**Band gap and electron affinity of films with (100) faces: calculated values**

We calculated the band gap and electron affinity of 11 films with (100) faces with PBEsol, running the unnamed code, and the values are set out in the table below.

| crystal | crystal structure | film | band gap (eV) | electron affinity (eV) |
|---|---|---|---|---|
| CuBiS2(100) | Pnma | 15.4 Å | 0.28 | 4.217 |
| Al3Ga2Sb5(100) | C2 | 14.5 Å | 0.38 | 4.193 |
| Zn3CdO4(100) | – | 11 Å, Cd at the surface | 0.66 | 4.932 |
| Cd2SeS(100) | P4/nmm | 4.0 Å | 0.80 | 4.328 |
| CdAg2SiS4(100) | I-42m | 11.0 Å | 1.16 | 5.009 |
| Cd5Te3Se2(100) | I-4m2 | 6.7 Å | 1.24 | 4.041 |
| ZrTiO4(100) | I-4m2 | 7.8 Å | 3.02 | 3.805 |
| MgH2(100) | rutile | 20.1 Å | 3.05 | 2.939 |
| HfTiO4(100) | C2/m | 18.1 Å | 3.40 | 3.737 |
| ZrO2(100) | Pca2_1 | 7.9 Å | 3.59 | 3.743 |
| SrCl2(100) | Pnnm | 13.2 Å | 5.04 | 2.477 |

Crystals with a larger electron affinity tended to have a smaller band gap. An exception was found in CdAg2SiS4(100) and CuBiS2(100). Although the electron affinity was larger for CdAg2SiS4(100) (5.009 eV) than for CuBiS2(100) (4.217 eV), the band gap of CdAg2SiS4(100) was larger: 1.16 eV against 0.28 eV.